Set: 9 crystals that contain zinc. Quantities: density, band gap, shear modulus and volume per atom. Source: PBEsol calculations in ABINIT.

| crystal | density (g/cm³) | band gap (eV) | shear modulus (GPa) | volume per atom (Å³) |
|---|---|---|---|---|
| ZnAu (CsCl type) | 14.3 | 0.0 | 24.41 | 15.285 |
| Zn2HgTeS2 (P3m1) | 6.0 | 0.0 | 21.91 | 24.140 |
| ZnSnSb2 (I-42d) | 5.7 | 0.0 | 23.65 | 30.991 |
| ZnSnAs2 (I-42d) | 5.5 | 0.0 | 32.33 | 25.031 |
| ZnBeTeSe (P3m1) | 5.3 | 1.3 | 33.21 | 22.204 |
| CaZn3O4 (P-43m) | 4.8 | 1.5 | 28.63 | 12.861 |
| ZnSnP2 (I-42d) | 4.6 | 0.8 | 40.69 | 22.294 |
| Zn2BeS3 (R3m) | 3.7 | 2.8 | 40.17 | 17.511 |
| Li2ZnAl (F-43m) | 3.0 | 0.0 | 40.73 | 14.469 |

The shear modulus is highest for Li2ZnAl and lowest for Zn2HgTeS2. The two values are 40.73 GPa and 21.91 GPa. In most cases, where the shear modulus is higher, the density is lower. Not all pairs follow the trend. ZnAu has a higher shear modulus than Zn2HgTeS2 (24.41 GPa vs. 21.91 GPa). Its density is higher, though: 14.3 g/cm³ vs. 6.0 g/cm³. ZnSnP2 40.69 GPa, ZnSnAs2 32.33 GPa, ZnSnSb2 23.65 GPa. Here one element moves down its group, and the shear modulus falls each time.